I calculated the formation energy and mean nearest-neighbour distance of 15 crystals of space group Imma with MACE-MPA-0 in MACE, and the table below lists the results. The column with mean atomic mass is taken from the formula, not from any calculation.

| crystal | formation energy (eV/atom) | mean nearest-neighbour distance (Å) | mean atomic mass (u) |
|---|---|---|---|
| NiIr | 0.06 | 2.60 | 125 |
| RuW | 0.11 | 2.74 | 142 |
| MnCoNiS4 | -0.54 | 2.21 | 43 |
| LuGaGe | -0.38 | 2.84 | 106 |
| Ca3SiO | -1.54 | 2.53 | 33 |
| MgZnO2 | -2.14 | 2.14 | 30 |
| CoNi | 0.01 | 2.49 | 59 |
| LuGaPb | -0.17 | 2.92 | 151 |
| BaLiCuO2 | -1.72 | 2.01 | 48 |
| HfSnO4 | -2.49 | 2.12 | 60 |
| AlCoGe | -0.27 | 2.42 | 53 |
| LuGaSn | -0.32 | 2.89 | 121 |
| MgAl | 0.02 | 2.99 | 26 |
| TiVMn | -0.26 | 2.55 | 51 |
| CaRuO3 | -1.94 | 2.07 | 38 |

Where the formation energy is higher, the mean nearest-neighbour distance tends to be larger too, with some exceptions. An exception I find is CoNi, whose formation energy (0.01 eV/atom) is higher than that of LuGaGe (-0.38 eV/atom) while its mean nearest-neighbour distance (2.49 Å) is smaller than that of LuGaGe (2.84 Å). Another case that does not fit is NiIr compared with LuGaPb. The formation energy of NiIr is higher (0.06 eV/atom for NiIr, -0.17 eV/atom for LuGaPb), while its mean nearest-neighbour distance is smaller (2.60 Å for NiIr, 2.92 Å for LuGaPb). Of all entries, MgAl comes out with the largest mean nearest-neighbour distance (2.99 Å), while BaLiCuO2 has the smallest (2.01 Å).